### Calculated effective hole mass and minimum direct gap for crystals that contain titanium

Using VASP 6.6.1 at the revTPSS level, we computed the effective hole mass and minimum direct gap of 7 crystals that contain titanium. The table collects these results. We did not relax the structures again, since they had already been relaxed with PBE. Mind that the mean atomic mass was not calculated in the same sense as the other columns: it is fixed by the chemical formula. These results do not establish that each crystal can be made. Some of the structures here exist only on paper.

```
crystal     structure  mean atomic mass (u)  hole mass (mₑ)  minimum direct gap (eV)
TiSiC2         P6_3mc                    25            0.67                     1.00
TiSiC2            R3m                    25            1.36                     1.36
Ba2TiPbO6       Fm-3m                    63            1.14                     1.41
CaTi2SnO6      P4/mmm                    35            0.79                     1.75
KScTi2O6       P4/mmm                    28            1.40                     1.95
MgTiO3           C2/m                    24            2.57                     3.02
Zr6TiGeO16         C2                    38            1.86                     3.72
```

Crystals with a larger minimum direct gap mostly have a larger effective hole mass as well, although this is a tendency rather than a strict rule. Compare CaTi2SnO6 with TiSiC2 (R3m). Although CaTi2SnO6 has the larger minimum direct gap of the two (1.75 eV against 1.36 eV), its effective hole mass of 0.79 mₑ is smaller than the 1.36 mₑ of TiSiC2 (R3m). No crystal in the table exceeds MgTiO3 in effective hole mass (2.57 mₑ), and none falls below TiSiC2 (P6_3mc) (0.67 mₑ).